Lattice parameter b, shear modulus and effective electron mass across crystals of space group Pmmm that contain nitrogen

For each of 7 crystals of space group Pmmm that contain nitrogen, we calculated the lattice parameter b, shear modulus and effective electron mass with PBEsol, using VASP 6.6.1.

| crystal | b (Å) | shear modulus (GPa) | electron mass (mₑ) |
|---|---|---|---|
| Y3ScIn2N6 | 4.73 | 115.7 | 0.10 |
| Y2InN3 | 4.81 | 108.9 | 0.12 |
| YScInN3 | 4.72 | 114.1 | 0.26 |
| Sc2AlInN4 | 4.47 | 145.0 | 0.26 |
| Sc2AlGaN4 | 4.35 | 155.4 | 0.27 |
| YSc3In2N6 | 4.66 | 119.9 | 0.27 |
| YSc2InN4 | 4.67 | 118.1 | 0.27 |

- There is a general trend for the shear modulus to fall as the lattice parameter b rises, although it does not hold for every crystal.
- The rule does not hold for every pair. Although Y3ScIn2N6 has the larger lattice parameter b (4.73 Å, compared with 4.72 Å for YScInN3), its shear modulus of 115.7 GPa is higher than the 114.1 GPa of YScInN3.
- Sc2AlGaN4 has the highest shear modulus in the set, at 155.4 GPa, while the lowest shear modulus belongs to Y2InN3, at 108.9 GPa.

Some of the crystals considered here exist only on paper, and calculations like these do not show which of them can be made.